## Crystals that contain nitrogen: band gap and mean nearest-neighbour distance

With LDA in CP2K 2026.2, the band gap and mean nearest-neighbour distance were calculated for 10 crystals that contain nitrogen. The table collects the results. The column for mean atomic mass comes straight from the formula of each crystal, not from the calculations. Measured band gaps are usually larger than those calculated with LDA.

<table>
<tr><th>crystal</th><th>structure</th><th>mean atomic mass (u)</th><th>band gap (eV)</th><th>mean nearest-neighbour distance (Å)</th></tr>
<tr><td>Al2InAsN4</td><td>P-42m</td><td>37.5</td><td>0.000</td><td>1.957</td></tr>
<tr><td>Y2Sc5AlN8</td><td>C222</td><td>33.9</td><td>0.000</td><td>2.206</td></tr>
<tr><td>AlGaSbN</td><td>R3m</td><td>58.1</td><td>0.000</td><td>2.091</td></tr>
<tr><td>HgSe3N</td><td>C2/m</td><td>90.3</td><td>0.000</td><td>2.041</td></tr>
<tr><td>In4SbAsN2</td><td>P3m1</td><td>85.5</td><td>0.000</td><td>2.326</td></tr>
<tr><td>Y2Al5N7</td><td>R-3m</td><td>29.3</td><td>0.323</td><td>2.102</td></tr>
<tr><td>ZrPbN2</td><td>P3m1</td><td>81.6</td><td>0.755</td><td>2.110</td></tr>
<tr><td>Sc3AlN4</td><td>P-6m2</td><td>27.2</td><td>0.838</td><td>2.074</td></tr>
<tr><td>Al2BN3</td><td>P3m1</td><td>17.8</td><td>3.049</td><td>1.706</td></tr>
<tr><td>Al4GaBN6</td><td>Cm</td><td>22.7</td><td>4.177</td><td>1.774</td></tr>
</table>

Crystals with a higher mean atomic mass mostly have a smaller band gap, though not every pair follows this. Not every pair follows this. ZrPbN2 has a higher mean atomic mass than Y2Sc5AlN8, 81.6 u against 33.9 u, yet its band gap is larger: 0.755 eV against 0.000 eV.